Calculated minimum optical phonon frequency and formation energy for crystals of two elements

The table gives calculated values of the minimum optical phonon frequency and formation energy for 16 crystals of two elements. The calculations were done in MACE with MACE-MPA-0. The column with the mean atomic mass follows from the formula alone and is not a calculated result.

```
crystal	mean atomic mass (u)	min. optical phonon at Γ (cm⁻¹)	formation energy (eV/atom)
CuO (P4_2/mmc)	39.8	142	-0.721
Ni2Pd (Immm)	74.6	139	0.043
AlPt (R-3m)	111.0	129	-0.768
Al2Co (P2/m)	37.6	105	-0.340
CoCu2 (CdI2 type)	62.0	95	0.104
Hf2Au (I4/mmm)	184.7	78	-0.432
TiIr (Pmma)	120.0	78	-0.831
Zr4N3 (R3m)	58.1	74	-1.494
TaCu (WC type)	122.2	69	0.284
PbO2 (rutile)	79.7	67	-1.001
CuIr2 (I4/mcm)	149.3	64	0.407
In2Ru (Fddd)	110.2	46	0.079
Pd2Pt3 (R-3m)	159.6	43	-0.032
Ta3Te4 (P6_3/m)	150.5	40	-0.285
Ta3W4 (I4mm)	182.6	22	0.274
Ag2Hg (P6/mmm)	138.8	-46	0.105
```

Of the crystals in the table, CuO has the highest minimum optical phonon frequency, at 142 cm⁻¹, and Ag2Hg has the lowest minimum optical phonon frequency, at −46 cm⁻¹. Crystals with a higher mean atomic mass mostly have a lower minimum optical phonon frequency, although this is a tendency and not a strict rule. Hf2Au departs from this tendency: its mean atomic mass is higher than that of In2Ru (184.7 u against 110.2 u), yet its minimum optical phonon frequency is higher (78 cm⁻¹ against 46 cm⁻¹). With 111.0 u and 110.2 u, AlPt and In2Ru are very close in mean atomic mass. Their minimum optical phonon frequency, however, is 129 cm⁻¹ for AlPt and 46 cm⁻¹ for In2Ru. A negative entry in the phonon table should be read as an imaginary frequency. Its presence tells us that this form of the structure is not stable.